### Computed effective electron mass and band gap for crystals of four elements

The table lists the effective electron mass and band gap of 7 crystals of four elements, calculated with SCAN in VASP. The structures had been relaxed with r2SCAN+D3(BJ) before these calculations. The mean atomic mass is not a calculated result but follows from the chemical formula.

| crystal | electron mass (mₑ) | band gap (eV) | mean atomic mass (u) |
|---|---|---|---|
| Hg3Sb2S2Cl8 (C2/m) | 1.632 | 2.96 | 79.5 |
| Hg3Bi2S2Cl8 (C2/m) | 1.465 | 3.25 | 91.2 |
| W2Mo2TeSe7 (Pm) | 0.711 | 0.97 | 103.3 |
| ZnCdBr2Cl2 (Cm) | 0.327 | 3.68 | 68.1 |
| AlGa2InO6 (Cm) | 0.274 | 2.88 | 37.7 |
| Ga2In2Se3S (P3m1) | 0.148 | 0.96 | 79.8 |
| BiSb3Te2Se4 (Pm) | 0.119 | 0.48 | 114.5 |

Of all entries, Hg3Sb2S2Cl8 has the largest effective electron mass, at 1.632 mₑ, and BiSb3Te2Se4 the smallest effective electron mass, at 0.119 mₑ. Crystals with a larger effective electron mass tend to have a larger band gap as well.

Compared with ZnCdBr2Cl2, Hg3Sb2S2Cl8 has a larger effective electron mass (1.632 mₑ versus 0.327 mₑ) and yet a smaller band gap (2.96 eV versus 3.68 eV). Averaged over the 3 crystals that contain chlorine, the effective electron mass is 1.141 mₑ, against 0.313 mₑ for the rest.